The table below lists the electron affinity, ionisation energy and band gap of 7 films with (001) faces, calculated with HSE03 in VASP 6.6.1. The starting point for these calculations was a set of structures already relaxed with r2SCAN.

| crystal | crystal structure | film | electron affinity (eV) | ionisation energy (eV) | band gap (eV) |
|---|---|---|---|---|---|
| InAs(001) | Pa-3 | 3.8 Å | 3.44 | 5.63 | 2.188 |
| YbTe(001) | rock salt | 15.6 Å | 3.05 | 5.07 | 2.027 |
| BiVO4(001) | I4_1/a | 8.7 Å | 5.00 | 7.87 | 2.873 |
| NbInO4(001) | P2/c | 7.7 Å | 3.65 | 7.47 | 3.821 |
| GaAs(001) | Pa-3 | 10.6 Å | 3.98 | 5.04 | 1.059 |
| AlSiP3(001) | Pnma | 6.1 Å | 3.77 | 5.44 | 1.677 |
| Si(001) | Ia-3 | 13.3 Å, H-capped | 4.00 | 4.48 | 0.478 |

The band gap is largest for NbInO4(001), where it reaches 3.821 eV, and smallest for Si(001), where it comes to 0.478 eV. We can see a general tendency here: where the ionisation energy is higher, the band gap is mostly larger as well. BiVO4(001) is one case that doesn't fit. Its ionisation energy of 7.87 eV is higher than the 7.47 eV of NbInO4(001). Its band gap of 2.873 eV is smaller than the 3.821 eV of NbInO4(001).